We ran HSE06 calculations in the unnamed code for 12 point defects in crystals that contain phosphorus. The table shows the resulting maximum gap near the Fermi level and maximum atomic spin moment. The structures used here come from an earlier relaxation with r2SCAN, which is another method.

| crystal | crystal structure | defect | max. gap near the Fermi level (eV) | max. spin moment of an atom (μB) |
|---|---|---|---|---|
| TiPBr | – | P-on-Ti antisite, sheet, cell of 36 atoms | 1.12 | 0.13 |
| Al4Ga3P7 | R3m | Pb-doped, cell of 42 atoms | 1.14 | 0.11 |
| CuPN2 | I-42d | Al-doped, cell of 32 atoms | 2.64 | 0.21 |
| Ga4P3N | P-4m2 | P interstitial, cell of 33 atoms | 1.00 | 0.10 |
| InP | zinc blende | Fe-doped, cell of 32 atoms | 1.24 | 3.81 |
| Al5In2As4P3 | R3m | Sn-doped, cell of 42 atoms | 1.16 | 0.17 |
| CdGeP2 | I-42d | 6.25% Si | 0.85 | 0.26 |
| GaP | R-3m | P interstitial, cell of 29 atoms | 0.24 | 0.17 |
| MgGeP2 | I-42d | Ag-doped, cell of 40 atoms | 1.34 | 0.14 |
| Al4Ga3AsP6 | R3m | Al vacancy (site 4 of 4), cell of 41 atoms | 0.93 | 0.40 |
| Cu2AgPS4 | I-42m | Mn-doped, cell of 32 atoms | 1.65 | 3.90 |
| Al2AsP | P3m1 | Al vacancy (site 5 of 6), cell of 47 atoms | 1.20 | 0.17 |

The maximum atomic spin moment spans from 0.10 μB for the P interstitial in Ga4P3N to 3.90 μB for Mn-doped Cu2AgPS4. The maximum gap near the Fermi level does not tell you much about the maximum atomic spin moment here. We see no clear trend.